# A table of crystals that contain magnesium with their density and volume per atom

Let us work through a set of 9 crystals that contain magnesium. Their density and volume per atom were calculated with SIESTA at the PBE+SOC level and are listed below. The mean atomic mass listed here follows from the formula and does not depend on the calculations.

```
crystal,structure,density (g/cm³),volume per atom (Å³),mean atomic mass (u)
MgS,zinc blende,1.98,23.6,28.18
CaMgAsI,Pmm2,2.93,37.7,66.55
CaMgAsCl,Pmm2,2.93,24.7,43.69
MgO,rock salt,3.41,9.8,20.15
NaLiMg2Pd2H6,P-3m1,3.51,11.7,24.79
MgTe,zinc blende,3.60,35.0,75.95
MgZn2CdS4,Pm,3.62,22.7,49.46
Mg2Pb,antifluorite,5.08,27.8,85.27
MgAg,CsCl type,5.87,18.7,66.09
```

Reading down the volume per atom column, CaMgAsI has the largest value at 37.7 Å³, and MgO has the smallest at 9.8 Å³. Comparing the columns, crystals with a higher mean atomic mass mostly have a larger volume per atom as well. An exception appears with Mg2Pb and CaMgAsI. Although Mg2Pb has the higher mean atomic mass (85.27 u against 66.55 u), its volume per atom of 27.8 Å³ is smaller than the 37.7 Å³ of CaMgAsI. The mean atomic mass alone does not settle the volume per atom. For CaMgAsI and MgAg, the mean atomic mass is 66.55 u and 66.09 u, nearly equal, but the volume per atom is 37.7 Å³ and 18.7 Å³.